## Densities of crystals of two elements, computed values

Listed here are 10 crystals of two elements together with their densities, which were computed with PBEsol+rVV10 using Quantum ESPRESSO 7.5. The mean atomic mass needs no calculation of the crystal and is obtained from the formula alone.

```
crystal    structure  density (g/cm³)  mean atomic mass (u)
MgS      zinc blende             2.12                 28.18
FeO        rock salt             6.37                 35.92
MoS2             R3m             5.44                 53.36
TiAs       NiAs type             6.08                 61.39
CuPd            R-3m            11.03                 84.98
HfC        rock salt            13.10                 95.25
PbO           P4/nmm            10.31                111.60
PtSe2      CdI2 type            10.44                117.67
PdPt            R-3m            17.44                150.75
MnPt3     Cu3Au type            18.84                160.04
```

Among the entries, MnPt3 has the highest density at 18.84 g/cm³, while MgS has the lowest, at 2.12 g/cm³. There is a general tendency for the density to be higher in crystals whose mean atomic mass is higher. The tendency does not hold for every pair. PbO has the higher mean atomic mass (111.60 u against 84.98 u for CuPd), yet its density of 10.31 g/cm³ is lower than that of CuPd, at 11.03 g/cm³. The lower density of PbO compared with CuPd, despite its heavier atoms, follows from the space those atoms occupy: the volume per atom is 18.0 Å³ for PbO and 12.8 Å³ for CuPd. Since density is mean atomic mass over volume per atom, the extra room outweighs the extra mass. A further exception concerns PtSe2 and HfC: PtSe2 has the higher mean atomic mass of the two, 117.67 u against 95.25 u, yet its density is lower than that of HfC, with 10.44 g/cm³ compared with 13.10 g/cm³. Because density is mean atomic mass divided by volume per atom, the heavier atoms of PtSe2 are more than offset by its larger volume per atom, 18.7 Å³ against 12.1 Å³ for HfC, making PtSe2 the less dense of the two.